The table below lists the densities of states near the Fermi level of 10 crystals that contain zirconium, calculated with RPBE in SIESTA. All structures had first been relaxed with a separate method, PBEsol. The mean atomic mass column needs no calculation of the crystal. The formula fixes it.

<table>
<tr><th>crystal</th><th>mean atomic mass (u)</th><th>DOS within 0.2 eV of the Fermi level (states/eV per atom)</th></tr>
<tr><td>ZrHfGa6 (I4mm)</td><td>86.0</td><td>0.225</td></tr>
<tr><td>ZrHfIn6 (I4mm)</td><td>119.8</td><td>0.275</td></tr>
<tr><td>ZrHfAl6 (I4mm)</td><td>54.0</td><td>0.279</td></tr>
<tr><td>ZrHfZn6 (I4mm)</td><td>82.7</td><td>0.340</td></tr>
<tr><td>Zr4TiN5 (R-3m)</td><td>48.3</td><td>0.344</td></tr>
<tr><td>Zr2HfTi2N5 (R-3m)</td><td>52.7</td><td>0.352</td></tr>
<tr><td>ZrTi3MoN5 (R3m)</td><td>40.1</td><td>0.390</td></tr>
<tr><td>Zr2Si (I4/mcm)</td><td>70.2</td><td>0.527</td></tr>
<tr><td>ZrMoN2 (P-6m2)</td><td>53.8</td><td>0.528</td></tr>
<tr><td>ZrMoO6 (Pmm2)</td><td>35.4</td><td>0.968</td></tr>
</table>

ZrMoO6 has the highest density of states near the Fermi level, 0.968 states/eV per atom, and ZrHfGa6 the lowest, 0.225 states/eV per atom. Where the density of states near the Fermi level is higher, the mean atomic mass is usually lower. Not every pair follows this. For Zr2Si and Zr4TiN5 the density of states near the Fermi level is 0.527 states/eV per atom and 0.344 states/eV per atom, and the mean atomic mass is 70.2 u and 48.3 u, so Zr2Si has the higher density of states near the Fermi level but the higher mean atomic mass. ZrMoN2 and ZrTi3MoN5 also break the trend. Of the two, ZrMoN2 has the higher density of states near the Fermi level, 0.528 states/eV per atom compared with 0.390 states/eV per atom, yet its mean atomic mass, 53.8 u, is higher than that of ZrTi3MoN5, 40.1 u. Compare ZrHfAl6 0.279 states/eV per atom, ZrHfGa6 0.225 states/eV per atom, ZrHfIn6 0.275 states/eV per atom: one element moves down its group, yet the density of states near the Fermi level changes direction along the way.